**Table of band gap and effective electron mass for crystals that contain fluorine**

For 6 crystals that contain fluorine, the table gives the band gap and effective electron mass calculated with RPBE+D3 in GPAW 26.7.0. PBEsol was used beforehand to relax the crystal structures.

```
crystal         structure  band gap (eV)  electron mass (mₑ)
CsSrF3   cubic perovskite          6.790                0.47
KBiF6            P4_2/mcm          3.224                1.40
SrPbF4               R-3m          4.735                0.62
CsCaF3   cubic perovskite          7.600                0.46
CsCdF3   cubic perovskite          3.529                0.42
CsPbF3   cubic perovskite          2.776                0.42
```

No clear relation between band gap and effective electron mass can be seen in this table.